# Computed band gaps of crystals of space group P3_121 that contain oxygen

For 9 crystals of space group P3_121 that contain oxygen, the band gaps listed in the table are results of calculations carried out with GPAW at the PBE0@PBE level. Structural relaxation preceded the calculations and was performed with PBE. The column of mean atomic masses derives from the formulas and not from the calculations.

| crystal | mean atomic mass (u) | band gap (eV) |
|---|---|---|
| SiO2 | 20.0 | 8.3 |
| GaPO4 | 27.4 | 7.1 |
| GeO2 | 34.9 | 5.8 |
| GaAsO4 | 34.8 | 5.7 |
| GaSbO4 | 42.6 | 4.6 |
| BaZnO2 | 58.7 | 4.6 |
| SnO2 | 50.2 | 4.1 |
| ZnPbO2 | 76.1 | 3.6 |
| GaBiO4 | 57.1 | 3.1 |

At one end of the range of band gaps stands SiO2 with 8.3 eV, at the other GaBiO4 with 3.1 eV. The data suggest that the band gap is generally smaller in crystals whose mean atomic mass is higher. One pair that goes against it is BaZnO2 and SnO2. Although BaZnO2 has the higher mean atomic mass, 58.7 u compared with 50.2 u, its band gap of 4.6 eV is larger than the 4.1 eV of SnO2.